Using EAM as implemented in LAMMPS, the shear modulus, elastic constant C44 and elastic constant C11 were calculated for 12 crystals of space group R3m. The results are shown below.

| crystal | shear modulus (GPa) | C44 (GPa) | C11 (GPa) |
|---|---|---|---|
| Al4NiCu2 | 28 | 29.7 | 127 |
| Ti2Cu2Ag | 32 | 32.1 | 164 |
| CoCu2Ag2 | 37 | 32.7 | 189 |
| Al2CoAg | 42 | 37.4 | 185 |
| Co2CuAg | 42 | 35.1 | 207 |
| FeCoNiPd | 51 | 44.9 | 248 |
| Co3Ni4Pd8Pt | 57 | 51.1 | 278 |
| CoNi4Pd8Pt3 | 58 | 50.9 | 300 |
| Co2Ni2Pt | 61 | 56.5 | 279 |
| Co2NiCu | 68 | 57.8 | 278 |
| CoNi3Cu4 | 70 | 59.2 | 262 |
| Fe4CoNiPt2 | 74 | 62.6 | 362 |

Looking down the elastic constant C11 column, the largest value belongs to Fe4CoNiPt2 (362 GPa) and the smallest to Al4NiCu2 (127 GPa). As a rule, the elastic constant C11 and the shear modulus rise together here, although the rule need not hold for every pair. Not every pair follows this. Although CoNi4Pd8Pt3 has a higher elastic constant C11 than CoNi3Cu4 (300 GPa against 262 GPa), its shear modulus is lower (58 GPa against 70 GPa). Splitting the table helps: the 4 crystals that contain platinum average 305 GPa in elastic constant C11, while the others average 208 GPa.